Band gap, effective electron mass and effective hole mass of crystals of four elements

For 16 crystals of four elements, the band gap, effective electron mass and effective hole mass were calculated with optB88-vdW in CP2K and are given in the table. All structures had been relaxed with PBEsol before the values were calculated.

| crystal | structure | band gap (eV) | electron mass (mₑ) | hole mass (mₑ) |
|---|---|---|---|---|
| ZrPbSeO2 | P4/mmm | 1.07 | 0.135 | 0.17 |
| YSc3InN5 | Imm2 | 0.61 | 0.311 | 0.47 |
| SrSc2HfO6 | Imm2 | 3.90 | 1.411 | 1.21 |
| Li2AlGaTe4 | I-4 | 1.85 | 0.400 | 0.37 |
| Mg3Cd5SeS7 | P3m1 | 1.17 | 0.170 | 0.45 |
| Cs2Pb2Br3Cl3 | P-4m2 | 1.73 | 0.226 | 0.16 |
| SrCa3Zn2N4 | Amm2 | 0.74 | 1.284 | 0.79 |
| ZnCd3HgTe5 | P1 | 0.42 | 0.039 | 0.10 |
| LaTa2AgO7 | I-4m2 | 1.31 | 0.505 | 4.02 |
| Mg2Zn3Se2S3 | R3m | 1.85 | 0.168 | 0.41 |
| Mg2GeSnN4 | Pc | 2.06 | 0.215 | 0.56 |
| Cs2AgAuCl6 | I4/mmm | 0.51 | 0.293 | 0.36 |
| YAlGa2N4 | R3m | 0.87 | 0.327 | 0.67 |
| MgAg2SiS4 | P1 | 1.25 | 0.222 | 0.64 |
| TaNbAg2O6 | R-3 | 1.38 | 0.461 | 1.84 |
| Al6GaBN8 | Pm | 3.89 | 0.348 | 0.85 |

LaTa2AgO7 has the largest effective hole mass of the table, 4.02 mₑ, and ZnCd3HgTe5 the smallest, 0.10 mₑ. Where the effective electron mass is larger, the effective hole mass is usually larger too. An exception is Li2AlGaTe4: its effective electron mass is larger than that of MgAg2SiS4 (0.400 mₑ against 0.222 mₑ), yet its effective hole mass is smaller (0.37 mₑ against 0.64 mₑ). The tendency is likewise not followed by Cs2Pb2Br3Cl3 when compared with Mg2Zn3Se2S3. With 0.226 mₑ against 0.168 mₑ, the effective electron mass of Cs2Pb2Br3Cl3 is larger, while its effective hole mass of 0.16 mₑ is smaller than the effective hole mass of 0.41 mₑ found for Mg2Zn3Se2S3. The 4 crystals that contain oxygen have a mean effective hole mass of 1.81 mₑ, the others one of 0.49 mₑ. It cannot be concluded from these calculations that all of the crystals can be made. Several exist only on paper.